For this table we took 13 crystals that contain carbon and ran PBE calculations in CP2K 2026.2 to get their densities of states near the Fermi level. We did not relax the structures in these runs. That had been done beforehand with r2SCAN. The mean atomic mass column came from the formulas, not from the calculations.

```
crystal,DOS within 0.2 eV of the Fermi level (states/eV per atom),mean atomic mass (u)
Zr3Ge2PbC2 (Cmm2),0.56,81.27
Zr2TiNbSi2C2 (Pmm2),0.51,50.43
TiTa2NbC4 (Cmmm),0.34,68.84
TaSiC2 (P6_3mc),0.33,58.26
Zr3CN (R-3),0.73,59.94
Hf2MoCN2 (P-3m1),0.37,82.16
WSiC2 (P-4m2),0.68,58.99
Si6GeC (R3),0.12,31.64
ZrNb3Mo2C3 (P3m1),0.50,66.43
HfVWC2 (R3m),0.32,87.46
Zr6CN3 (R3),0.62,60.14
Ti3AlC (Pm-3m),0.60,36.52
WGeC2 (P-4m2),0.49,70.12
```

Zr3CN stood out with the highest density of states near the Fermi level of the set, 0.73 states/eV per atom, and Si6GeC with the lowest density of states near the Fermi level, 0.12 states/eV per atom. Here mean atomic mass did not follow density of states near the Fermi level in either direction in any clear way. Averaged over the 5 crystals that contain zirconium, the density of states near the Fermi level came to 0.58 states/eV per atom, and over the rest to 0.41 states/eV per atom.